**Calculated bulk modulus, longitudinal speed of sound, Debye temperature and volume per atom of crystals of three elements**

Here are 6 crystals of three elements with their bulk modulus, longitudinal speed of sound, Debye temperature and volume per atom. Every value comes from a PBEsol calculation run in GPAW 26.7.0.

```
crystal     structure  bulk modulus (GPa)  longitudinal speed of sound (km/s)  elastic Debye temperature (K)  volume per atom (Å³)
ZrTa3C4          Pmmm              316.14                               7.002                          618.1                11.334
ScIn2N3         P-3m1              192.44                               6.846                          565.1                12.035
HfPtSi   half-Heusler              174.97                               4.721                          304.6                18.440
ZrNi2Sn       Heusler              166.37                               5.124                          328.3                15.064
VFeBi    half-Heusler              156.68                               4.402                          236.4                16.813
KNa3H4          Pm-3m               21.10                               5.446                          439.1                16.005
```

HfPtSi has the largest volume per atom in the table, at 18.440 Å³, and ZrTa3C4 the smallest, at 11.334 Å³. There is a clear tendency here for a higher Debye temperature to come with a smaller volume per atom. Not every crystal fits. HfPtSi has a Debye temperature of 304.6 K and VFeBi one of 236.4 K, so the Debye temperature of HfPtSi is higher. Yet the volume per atom of HfPtSi is larger: 18.440 Å³ against 16.813 Å³.